The table lists the substitution energy, maximum gap near the Fermi level, change in volume per atom and distance to the site's neighbours of 8 point defects in crystals that contain zinc. All values were calculated with PBEsol in the unnamed plane-wave code.

```
crystal	crystal structure	defect	substitution energy (eV)	max. gap near the Fermi level (eV)	change in volume (%)	mean distance to neighbours (Å)
Zn4SiSnO8	F-43m	H-doped, cell of 56 atoms	4.2	1.402	1.492	1.52
MgZnO2	P3m1	Ga-doped, cell of 32 atoms	0.0	1.310	0.901	1.90
ZnAl2O4	spinel	As-doped, cell of 56 atoms	6.5	2.533	1.734	2.11
ZnSiN2	I-42d	In-doped, cell of 32 atoms	2.8	2.785	2.708	2.15
ZnCu2GeS4	Pmn2_1	As-doped, cell of 32 atoms	1.5	0.351	0.958	2.35
ZnGeAs2	I-42d	Si-doped, cell of 40 atoms	-0.2	0.251	-0.495	2.37
Mg7ZnS8	Cmmm	Ag-doped, cell of 48 atoms	3.8	1.340	0.242	2.62
ZnTe	wurtzite	Ag-doped, cell of 36 atoms	1.2	1.158	0.262	2.70
```

Of all crystals in the table, In-doped ZnSiN2 has the largest change in volume per atom, at 2.708 %. The smallest change in volume per atom belongs to Si-doped ZnGeAs2, at -0.495 %. The maximum gap near the Fermi level and the change in volume per atom tend to go together. A larger maximum gap near the Fermi level mostly comes with a larger change in volume per atom. Compare Ag-doped Mg7ZnS8 with As-doped ZnCu2GeS4. The maximum gap near the Fermi level of Ag-doped Mg7ZnS8 is larger, 1.340 eV against 0.351 eV. But the change in volume per atom of Ag-doped Mg7ZnS8 is smaller, 0.242 % against 0.958 %. The defects are neutral. Their energies are for atoms exchanged with the pure elements.